## Refractive index, band gap and shear modulus of crystals of space group C2/m: calculated values

This table holds calculated refractive index, band gap and shear modulus for 11 crystals of space group C2/m. The calculations used r2SCAN and were run in the unnamed plane-wave code.

<table>
<tr><th>crystal</th><th>long-wavelength refractive index</th><th>band gap (eV)</th><th>shear modulus (GPa)</th></tr>
<tr><td>Si3GeO8</td><td>1.851</td><td>4.901</td><td>203</td></tr>
<tr><td>Sr4GeSnO8</td><td>1.922</td><td>3.525</td><td>76</td></tr>
<tr><td>TiO2</td><td>2.352</td><td>3.202</td><td>68</td></tr>
<tr><td>MgTa2O6</td><td>1.964</td><td>5.022</td><td>53</td></tr>
<tr><td>MgNb2O6</td><td>2.031</td><td>4.394</td><td>50</td></tr>
<tr><td>Ca2Mg4TeS5</td><td>2.294</td><td>2.148</td><td>43</td></tr>
<tr><td>Ca2Mg4Te3S3</td><td>2.401</td><td>1.936</td><td>29</td></tr>
<tr><td>CaMg2Hg3O6</td><td>2.124</td><td>2.559</td><td>26</td></tr>
<tr><td>Ca2MgHg3O6</td><td>2.046</td><td>2.681</td><td>21</td></tr>
<tr><td>Cs2LiGaH4F2</td><td>1.697</td><td>2.981</td><td>13</td></tr>
<tr><td>AlGaHgSe2</td><td>2.522</td><td>1.829</td><td>10</td></tr>
</table>

In this set, AlGaHgSe2 has the highest refractive index and Cs2LiGaH4F2 the lowest refractive index, with values of 2.522 and 1.697. Where the band gap is larger, the refractive index is mostly lower.

Against this trend, MgTa2O6 has a refractive index of 1.964, which is higher than the 1.697 of Cs2LiGaH4F2, although its band gap of 5.022 eV is larger than the 2.981 eV of Cs2LiGaH4F2. Another exception concerns TiO2 and CaMg2Hg3O6: TiO2 has the larger band gap (3.202 eV against 2.559 eV), yet its refractive index of 2.352 is higher than the 2.124 of CaMg2Hg3O6.